Listed are 8 films that contain titanium with their electron affinity and band gap, all computed at the PBE+U level in SIESTA 5.4.2. Before these calculations, each structure was relaxed with PBEsol.

| crystal | crystal structure | film | electron affinity (eV) | band gap (eV) |
|---|---|---|---|---|
| Sr2HfTiO6(100) | I4/m | 8.4 Å | 2.62 | 3.26 |
| Sr2ZrTiO6(100) | I4/m | 11.2 Å | 2.67 | 3.22 |
| ZrTiO4(010) | P2_1/m | 5.8 Å | 3.12 | 4.24 |
| HfTiO4(010) | P2_12_12 | 5.1 Å | 3.38 | 3.19 |
| TiO2(110) | rutile | 13.0 Å | 4.80 | 2.42 |
| Ti5Se2O8(001) | – | 12 Å, Se at the surface | 5.26 | 0.75 |
| Ti5S2O8(001) | – | 12 Å, S at the surface | 5.34 | 1.24 |
| TiGeO4(010) | Cmmm | 12.9 Å | 5.92 | 1.70 |

The electron affinity mostly falls as the band gap rises, being smaller in crystals whose band gap is larger. TiGeO4(010) is an exception: its band gap is larger than that of Ti5Se2O8(001) (1.70 eV against 0.75 eV), yet its electron affinity is larger (5.92 eV against 5.26 eV). Of these crystals, ZrTiO4(010) has the largest band gap, at 4.24 eV, and Ti5Se2O8(001) the smallest band gap, at 0.75 eV.